Computed surface energy and mean nearest-neighbour distance across films with (001) faces

Here are 15 films with (001) faces with their surface energy and mean nearest-neighbour distance, all calculated with SevenNet-0 in SevenNet.

| crystal | crystal structure | film | surface energy (J/m²) | mean nearest-neighbour distance (Å) |
|---|---|---|---|---|
| Al2Si2O7(001) | C2/c | 8.8 Å | 1.303 | 1.65 |
| Al2O3(001) | C2/m | 16.4 Å | 1.322 | 1.78 |
| Ti2AlO5(001) | Cmcm | 9.7 Å | 0.859 | 1.86 |
| TiO2(001) | C2/m | 12.7 Å | 0.360 | 1.87 |
| LiNbO3(001) | C2/c | 9.8 Å | 1.690 | 1.88 |
| IrO2(001) | rutile | 7.9 Å | 1.654 | 1.93 |
| MgF2(001) | rutile | 10.8 Å | 0.991 | 1.95 |
| SnO2(001) | Pa-3 | 7.7 Å | 1.322 | 2.04 |
| TiNiSi(001) | Pnma | 7.0 Å | 2.086 | 2.39 |
| CoRh(001) | C2/m | 15.8 Å | 1.842 | 2.50 |
| ScS(001) | rock salt | 10.3 Å | 0.468 | 2.55 |
| ZrNi(001) | Cmcm | 4.0 Å | 1.641 | 2.56 |
| Pd(001) | fcc | 7.9 Å | 1.267 | 2.72 |
| Au2Pd(001) | I4/mmm | 6.0 Å | 0.947 | 2.84 |
| TaSb2(001) | C2/m | 14.3 Å | 1.329 | 2.85 |

In this table, the surface energy does not follow the mean nearest-neighbour distance in any clear way. The mean nearest-neighbour distance ranges from 1.65 Å for Al2Si2O7(001) up to 2.85 Å for TaSb2(001). The mean nearest-neighbour distance hardly separates ScS(001) (2.55 Å) from ZrNi(001) (2.56 Å), while the surface energy does: 0.468 J/m² for ScS(001), 1.641 J/m² for ZrNi(001).